# Minimum direct gaps, computed for crystals of three elements

We calculated minimum direct gaps for 9 crystals of three elements with PBE+D3, using GPAW, and put the results in the table below. All structures had already been relaxed with r2SCAN+D3(BJ) before these calculations. Just to be clear, the mean atomic mass comes from the formula, not from the calculations.

```
crystal   structure  mean atomic mass (u)  minimum direct gap (eV)
AlB3N4         Imm2                  14.4                     2.82
AlB7As8        Fmm2                  43.9                     0.64
CdSnO2         P4mm                  65.8                     0.97
BiSBr          Pnma                 107.0                     2.00
MgSn5O6          Cm                  59.5                     1.28
AlB7N8         Fmm2                  13.4                     3.68
Mg4I5Br3         Cm                  81.0                     3.67
Ga2SeS       P6_3mc                  62.6                     1.30
Ga7InSe8       P3m1                  77.2                     0.82
```

The range of minimum direct gap runs from 0.64 eV for AlB7As8 up to 3.68 eV for AlB7N8. If you try to line up mean atomic mass against minimum direct gap here, no pattern really shows up.